Calculated distance to the site's neighbours and maximum gap near the Fermi level for point defects in crystals that contain titanium

The table lists the distance to the site's neighbours and maximum gap near the Fermi level of 14 point defects in crystals that contain titanium, calculated with PBEsol in the unnamed code.

| crystal | crystal structure | defect | mean distance to neighbours (Å) | max. gap near the Fermi level (eV) |
|---|---|---|---|---|
| Gd4TiSe4O4 | C2/m | 25% Cl | 3.107 | 0.89 |
| ZrTiO4 | Pmc2_1 | Cl-doped, cell of 24 atoms | 2.712 | 2.62 |
| Ti3PbO7 | P2_1/m | Sn-doped, cell of 44 atoms | 2.394 | 1.49 |
| MgTi2O5 | Cmcm | S-doped, cell of 48 atoms | 2.362 | 2.07 |
| TiAl2O5 | Cmcm | S-doped, cell of 48 atoms | 2.241 | 2.29 |
| ZrHfTi2O8 | Cmm2 | Bi-doped, cell of 48 atoms | 2.191 | 1.38 |
| CaTiGeO5 | C2/c | Bi-doped, cell of 32 atoms | 2.102 | 1.35 |
| HfTiO4 | P2_1 | 12.5% Nb | 2.052 | 2.70 |
| SrTiO3 | I4/mcm | H-doped, cell of 40 atoms | 2.041 | 2.11 |
| BaSrTi2O6 | Pmm2 | 16.7% F | 2.004 | 1.92 |
| Zr3TiO8 | P-43m | Hf-doped, cell of 48 atoms | 1.991 | 3.48 |
| TiO2 | Pbcn | 6.25% Ga | 1.984 | 2.57 |
| HfTiPb2O6 | Pmm2 | Nb-doped, cell of 40 atoms | 1.974 | 2.37 |
| Ti2SiGeO8 | Immm | Nb-doped, cell of 36 atoms | 1.972 | 1.15 |

The distance to the site's neighbours and the maximum gap near the Fermi level show no clear relation in this table. With distance to the site's neighbours values of 1.991 Å and 1.972 Å, Hf-doped Zr3TiO8 and Nb-doped Ti2SiGeO8 are close in distance to the site's neighbours. Their maximum gap near the Fermi level values, 3.48 eV and 1.15 eV, are not. The maximum gap near the Fermi level ranges from 0.89 eV for Gd4TiSe4O4 with 25% Cl to 3.48 eV for Hf-doped Zr3TiO8.